Here I collect 10 point defects in crystals that contain hafnium and give their outward shift of the neighbours and defect formation energy, each calculated with SevenNet-l3i5 using SevenNet.

```
crystal    crystal structure                                             defect  mean outward shift of neighbours (Å)  defect formation energy (eV)
Zr2HfN3               I4/mmm                Hf-on-Zr antisite, cell of 30 atoms                                 -0.06                        -0.175
ZrHfN2                 P-3m1                Zr-on-Hf antisite, cell of 32 atoms                                  0.03                         0.172
Zr2HfTiO8              P-42m                Ti-on-Zr antisite, cell of 24 atoms                                 -0.03                         1.604
Hf3CN2                  Immm                        C vacancy, cell of 29 atoms                                  0.02                         1.842
HfFe2            cubic Laves                       Fe vacancy, cell of 23 atoms                                 -0.03                         2.093
Zr2HfMoB8               Pmmm  Mo-on-Zr antisite (site 1 of 2), cell of 24 atoms                                 -0.02                         2.102
HfNbO4                 P-4m2                       Nb vacancy, cell of 23 atoms                                  0.41                         2.578
HfTi3N4                Pm-3m                       Ti vacancy, cell of 31 atoms                                  0.09                         2.985
HfTiPb2O6               P4mm         O vacancy (next to 1 Ti), cell of 39 atoms                                  0.42                         4.483
BaHfSO2                 P4mm                        O vacancy, cell of 29 atoms                                  0.20                         6.587
```

As a tendency, the defect formation energy and the outward shift of the neighbours rise together in this table. The Fe vacancy in HfFe2 and the Zr-on-Hf antisite in ZrHfN2 go against this: with 2.093 eV against 0.172 eV, the Fe vacancy in HfFe2 has the higher defect formation energy, while its outward shift of the neighbours (-0.03 Å) is smaller than that of the Zr-on-Hf antisite in ZrHfN2 (0.03 Å). Of all the crystals here, the O vacancy in HfTiPb2O6 has the largest outward shift of the neighbours (0.42 Å), while the Hf-on-Zr antisite in Zr2HfN3 has the smallest (-0.06 Å).